### Density of states near the Fermi level and surface energy for a set of films that contain aluminium

Listed here are the density of states near the Fermi level and surface energy of 7 films that contain aluminium. All values were obtained from PBEsol calculations run in Quantum ESPRESSO 7.5.

```
crystal            crystal structure   film  DOS within 0.2 eV of the Fermi level (states/eV per atom)  surface energy (J/m²)
Al2Ga2PdGe(11-20)                R3m  4.3 Å                                                      0.378                  0.943
Al4Ni(110)                      I4/m  8.6 Å                                                      0.439                  0.788
Al2Cu(100)                      C2/m  4.0 Å                                                      0.441                  1.340
Zn2Al3(001)                     Immm  7.1 Å                                                      0.486                  1.061
Al3Co(111)                Cu3Au type  6.5 Å                                                      0.660                  1.056
AlCo(110)                  CsCl type  8.0 Å                                                      0.699                  2.451
TiAl2Co2(110)                   I4mm  7.9 Å                                                      0.847                  2.147
```

On the whole, surface energy increases along with density of states near the Fermi level: where the density of states near the Fermi level is higher, the surface energy is usually higher too. A counterexample is given by Al3Co(111) and Al2Cu(100). Although Al3Co(111) has the higher density of states near the Fermi level (0.660 states/eV per atom against 0.441 states/eV per atom), a lower surface energy is obtained for it (1.056 J/m² against 1.340 J/m²).